For 8 crystals of space group Pnma I ran r2SCAN calculations in the unnamed plane-wave code to get the minimum direct gap and maximum zone-centre phonon frequency without LO shift. The values are in the table. The mean atomic mass is fixed by the formula, so it is not part of the calculated results.

| crystal | minimum direct gap (eV) | max. phonon at Γ, no LO shift (cm⁻¹) | mean atomic mass (u) |
|---|---|---|---|
| LaBO3 | 5.3 | 1377.93 | 39.54 |
| CuBiS2 | 0.9 | 320.96 | 84.16 |
| SrCaSi | 0.7 | 245.49 | 51.93 |
| CsGeBr3 | 3.0 | 210.92 | 89.05 |
| BaCl2 | 5.6 | 204.18 | 69.41 |
| CsSnBr3 | 3.0 | 188.93 | 98.27 |
| CsSrBr3 | 5.1 | 178.32 | 92.05 |
| CsPbBr3 | 3.4 | 147.85 | 115.96 |

The minimum direct gap does not follow the maximum zone-centre phonon frequency without LO shift in any obvious way here. I get the smallest minimum direct gap for SrCaSi (0.7 eV) and the largest minimum direct gap for BaCl2 (5.6 eV).